A look at density and volume per atom in crystals of three elements

Calculations with PET-MAD-S 1.6 in UPET 0.3.1 give the density and volume per atom of 8 crystals of three elements, collected in the table below. Unlike the other columns, the mean atomic mass needs no calculation, since the formula alone fixes it.

```
crystal   structure  density (g/cm³)  volume per atom (Å³)  mean atomic mass (u)
TlCu2Te2     I4/mmm              7.9                 24.77                 117.3
Co2AsP       Pmc2_1              7.6                 12.18                  55.9
Zr6CN5         C2/m              7.1                 12.31                  52.4
YAlIn2       P4/mmm              6.3                 22.63                  86.4
ZrSO          P2_13              4.9                 15.63                  46.4
Ga3AsP2        P3m1              4.5                 21.06                  57.7
Li2SnO3      Cmc2_1              4.2                 11.94                  30.1
CaTiO3       I4/mcm              4.0                 11.17                  27.2
```

Where the volume per atom is larger, the mean atomic mass is mostly higher too. The tendency has exceptions, among them ZrSO and Co2AsP. Although the volume per atom of ZrSO is larger, at 15.63 Å³ against 12.18 Å³, its mean atomic mass is lower: 46.4 u against 55.9 u. TlCu2Te2 tops the list for volume per atom with 24.77 Å³, while CaTiO3 comes last with 11.17 Å³. On average, the volume per atom comes to 12.91 Å³ for the 3 crystals that contain oxygen, and to 18.59 Å³ for the rest.